Calculated minimum direct gaps of crystals of space group Cm

Calculations with optB88-vdW in VASP 6.6.1 were carried out for 9 crystals of space group Cm. The table gives the resulting minimum direct gaps. Structural relaxation was carried out separately, with PBE, before the present calculations. The mean atomic mass listed in the table is not a calculated result. It follows directly from the chemical formula.

```
crystal	minimum direct gap (eV)	mean atomic mass (u)
Ti3GeO8	2.890	28.7
GeSn3O8	0.963	46.4
KScCd2F8	3.599	38.4
SiGeN2O	3.267	28.9
KMg2ScF8	5.178	23.7
KScZn2F8	4.537	30.6
KScHg2F8	2.450	53.1
Y2TaSbO8	3.563	50.7
GePb3TeSe3	0.268	132.3
```

KMg2ScF8 shows the largest minimum direct gap, 5.178 eV, whereas GePb3TeSe3 shows the smallest, 0.268 eV. There is a general tendency for the mean atomic mass to be lower in crystals whose minimum direct gap is larger. Comparing KScCd2F8 with Ti3GeO8 gives a counterexample. The minimum direct gap is larger for KScCd2F8 (3.599 eV against 2.890 eV), while the mean atomic mass is higher (38.4 u against 28.7 u). For the 4 entries that contain germanium, the minimum direct gap averages 1.847 eV. The remaining entries average 3.865 eV.